Each of the 9 crystals of three elements in the table was calculated with SevenNet-0 in SevenNet, and the table gives the resulting Poisson's ratio, Debye temperature and density.

| crystal | structure | Poisson's ratio | elastic Debye temperature (K) | density (g/cm³) |
|---|---|---|---|---|
| CaAgAs | P-62m | 0.33 | 230.9 | 5.620 |
| Co8Si3Ge5 | R3 | 0.34 | 400.8 | 8.049 |
| GePb3S4 | P4/mmm | 0.27 | 223.3 | 6.655 |
| CrWSi4 | Cmmm | 0.35 | 454.4 | 7.504 |
| NaInF4 | R-3m | 0.33 | 312.7 | 4.420 |
| AlRu2Si | P4/mmm | 0.37 | 412.7 | 8.217 |
| BaRuO3 | cubic perovskite | 0.33 | 385.1 | 7.069 |
| GdSiO | R-3m | 0.33 | 274.4 | 6.317 |
| Al2In3As5 | Imm2 | 0.31 | 239.4 | 4.755 |

Crystals with a higher Poisson's ratio tend to have a higher density as well, though not in every case. A departure from this pattern is seen for NaInF4 and GePb3S4. Their Poisson's ratios are 0.33 and 0.27, so NaInF4 has the higher Poisson's ratio, but the densities are 4.420 g/cm³ and 6.655 g/cm³, so the density of NaInF4 is lower. The highest density in the table belongs to AlRu2Si (8.217 g/cm³), the lowest to NaInF4 (4.420 g/cm³).